Below are calculated lattice parameter a and density of states near the Fermi level for 10 crystals of space group P3m1. The method throughout is revPBE, and the code is VASP.

```json
[
  {"crystal": "Ni2BrN", "a (Å)": 3.324, "DOS within 0.2 eV of the Fermi level (states/eV per atom)": 1.03},
  {"crystal": "VFeC", "a (Å)": 2.907, "DOS within 0.2 eV of the Fermi level (states/eV per atom)": 0.92},
  {"crystal": "HfMoC", "a (Å)": 3.146, "DOS within 0.2 eV of the Fermi level (states/eV per atom)": 0.64},
  {"crystal": "WMoC", "a (Å)": 3.072, "DOS within 0.2 eV of the Fermi level (states/eV per atom)": 0.50},
  {"crystal": "TiAl2W3C2", "a (Å)": 3.025, "DOS within 0.2 eV of the Fermi level (states/eV per atom)": 0.43},
  {"crystal": "HfAl2W3C2", "a (Å)": 3.091, "DOS within 0.2 eV of the Fermi level (states/eV per atom)": 0.40},
  {"crystal": "Ge2Sn3C", "a (Å)": 3.592, "DOS within 0.2 eV of the Fermi level (states/eV per atom)": 0.32},
  {"crystal": "Ge2Sn3Pb", "a (Å)": 4.585, "DOS within 0.2 eV of the Fermi level (states/eV per atom)": 0.20},
  {"crystal": "SiGe2Sn3", "a (Å)": 4.388, "DOS within 0.2 eV of the Fermi level (states/eV per atom)": 0.14},
  {"crystal": "InBP2", "a (Å)": 3.681, "DOS within 0.2 eV of the Fermi level (states/eV per atom)": 0.09}
]
```

On the whole, the lattice parameter a goes down as the density of states near the Fermi level goes up. Expect some exceptions. Take Ni2BrN (density of states near the Fermi level 1.03 states/eV per atom, lattice parameter a 3.324 Å) and TiAl2W3C2 (density of states near the Fermi level 0.43 states/eV per atom, lattice parameter a 3.025 Å). The first has the higher density of states near the Fermi level, but its lattice parameter a is larger, which goes against the trend. The highest density of states near the Fermi level belongs to Ni2BrN, with 1.03 states/eV per atom, and the lowest density of states near the Fermi level to InBP2, with 0.09 states/eV per atom. Split the table in two: the 3 crystals that contain germanium average 0.22 states/eV per atom in density of states near the Fermi level, and the rest average 0.57 states/eV per atom.